Calculated ionisation energy, band gap and electron affinity of single layers

Each row gives the calculated ionisation energy, band gap and electron affinity of one of 15 single layers (LDA, Quantum ESPRESSO). Before these calculations, the structures were relaxed using PBE.

| crystal | ionisation energy (eV) | band gap (eV) | electron affinity (eV) |
|---|---|---|---|
| FeCl3 | 7.3 | 0.27 | 7.0 |
| GeSnSe4 | 6.0 | 0.16 | 5.9 |
| Hf2Se3S | 5.9 | 0.57 | 5.3 |
| InS | 6.6 | 1.52 | 5.0 |
| GaSe | 6.0 | 1.63 | 4.4 |
| InTe | 5.6 | 1.26 | 4.4 |
| WMoS4 | 6.1 | 1.71 | 4.4 |
| SnI2 | 6.3 | 1.92 | 4.3 |
| CdI2 | 6.6 | 2.30 | 4.3 |
| AlSe | 6.1 | 1.94 | 4.1 |
| WMoTe4 | 5.0 | 1.06 | 4.0 |
| GeSe | 4.9 | 1.13 | 3.7 |
| Ge2TeSe | 4.6 | 0.93 | 3.7 |
| GeTe | 4.6 | 0.90 | 3.7 |
| CdSnO2 | 5.0 | 1.39 | 3.6 |

Where the electron affinity is larger, the ionisation energy tends to be higher too. Hf2Se3S goes against this: its electron affinity is larger than that of CdI2 (5.3 eV against 4.3 eV), yet its ionisation energy is lower (5.9 eV against 6.6 eV). Of all entries, FeCl3 has the largest electron affinity, at 7.0 eV, while CdSnO2 has the smallest, at 3.6 eV.